## Table of point defects in crystals that contain magnesium with defect formation energy and maximum gap near the Fermi level

Below are 9 point defects in crystals that contain magnesium. The columns give their defect formation energy and maximum gap near the Fermi level. These values come from PBE calculations in ABINIT 10.8.3.

| crystal | crystal structure | defect | defect formation energy (eV) | max. gap near the Fermi level (eV) |
|---|---|---|---|---|
| Mg2ZnCdO4 | Cm | O vacancy (site 8 of 8), cell of 31 atoms | 4.443 | 1.206 |
| MgH4Cl2O2 | C2/m | H vacancy, cell of 35 atoms | 3.120 | 3.909 |
| MgBeO2 | P3m1 | O vacancy (next to 3 Be and 1 Mg), cell of 35 atoms | 6.080 | 2.594 |
| MgZn3Cd2O6 | P3m1 | Mg-on-Zn antisite (site 2 of 3), cell of 36 atoms | -2.378 | 0.423 |
| Mg2SiGeO6 | R3 | O vacancy (site 2 of 2), cell of 39 atoms | 4.736 | 3.267 |
| MgZnO2 | P3m1 | Mg interstitial, cell of 33 atoms | 1.844 | 1.018 |
| MgZnSn2O6 | R3 | Mg-on-Zn antisite, cell of 40 atoms | -2.823 | 1.976 |
| Mg2Zn3Te4Se | R3m | Te vacancy (site 4 of 4), cell of 29 atoms | 3.064 | 0.568 |
| MgO | rock salt | O interstitial, cell of 55 atoms | 7.997 | 3.967 |

The largest maximum gap near the Fermi level belongs to the O interstitial in MgO, with 3.967 eV. The smallest belongs to the Mg-on-Zn antisite in MgZn3Cd2O6, with 0.423 eV. The maximum gap near the Fermi level mostly grows with the defect formation energy. A few crystals may break this pattern. Compare the Te vacancy in Mg2Zn3Te4Se with the Mg-on-Zn antisite in MgZnSn2O6. The defect formation energy is higher for the Te vacancy in Mg2Zn3Te4Se, at 3.064 eV against -2.823 eV. The maximum gap near the Fermi level of the Te vacancy in Mg2Zn3Te4Se, 0.568 eV, is nevertheless smaller than that of the Mg-on-Zn antisite in MgZnSn2O6, 1.976 eV. Compare also the O vacancy in MgBeO2 with the H vacancy in MgH4Cl2O2. The defect formation energy is higher for the O vacancy in MgBeO2, at 6.080 eV against 3.120 eV. The maximum gap near the Fermi level does not follow. For the O vacancy in MgBeO2 it is 2.594 eV, and for the H vacancy in MgH4Cl2O2 it is 3.909 eV, so it is smaller for the O vacancy in MgBeO2. The defect formation energy hardly differs between the H vacancy in MgH4Cl2O2 and the Te vacancy in Mg2Zn3Te4Se. It is 3.120 eV and 3.064 eV. The maximum gap near the Fermi level is clearly different, at 3.909 eV and 0.568 eV. Defects are taken as neutral. The reference for exchanged atoms is the pure elements.